Calculations with evGW@r2SCAN in VASP give the minimum direct gaps of the 6 crystals that contain hydrogen listed below. The crystal structures had been relaxed with r2SCAN+D3(BJ) before these calculations. The mean atomic mass is not a calculated result. It follows directly from the formula.

```
crystal  structure  mean atomic mass (u)  minimum direct gap (eV)
H2C7S6         P-1                    19                      3.2
TeH3C4      P2_1/c                    22                      4.0
H3SeC4      P2_1/c                    16                      4.6
H3C4S       P2_1/c                    10                      5.0
H2C7O6         P-1                    12                      5.2
H3C4O       P2_1/c                     8                      5.8
```

In general, the minimum direct gap is smaller where the mean atomic mass is higher, though not in every case. TeH3C4 and H2C7S6 go against the tendency. With 22 u against 19 u, the mean atomic mass of TeH3C4 is higher, while its minimum direct gap, 4.0 eV, is larger than that of H2C7S6, 3.2 eV.